# Comparing maximum atomic spin moment and density of states at the Fermi level across crystals of two elements

The table gives calculated values for 17 crystals of two elements. It shows the maximum atomic spin moment and density of states at the Fermi level. We used PBEsol in VASP for all of them.

```
crystal,max. spin moment of an atom (μB),DOS at the Fermi level (states/eV per atom)
TbAs (rock salt),5.802,2.51
FeCu3 (Cu3Au type),2.552,1.89
Co2Ru (CdI2 type),1.334,1.39
VFe2 (CdI2 type),0.949,1.36
VCo2 (CdI2 type),0.805,1.35
TaCo2 (cubic Laves),0.282,1.34
CoRh (WC type),1.852,1.19
MnNi3 (Cu3Au type),3.059,1.07
FeCo3 (Cu3Au type),2.486,1.07
MnHg (CsCl type),3.713,1.07
FeCo (Cmm2),2.517,1.04
TiP (P6_3/mmc),0.152,0.95
TiAs (P6_3/mmc),0.224,0.91
CoSi (Pnma),0.170,0.64
GdCu5 (P6/mmm),6.824,0.62
MnAu (CsCl type),3.752,0.62
MnPd (WC type),3.721,0.54
```

Looking at the density of states at the Fermi level and the maximum atomic spin moment together, we find no clear relation between them. TbAs has the highest density of states at the Fermi level in the table, at 2.51 states/eV per atom. MnPd has the lowest density of states at the Fermi level, at 0.54 states/eV per atom.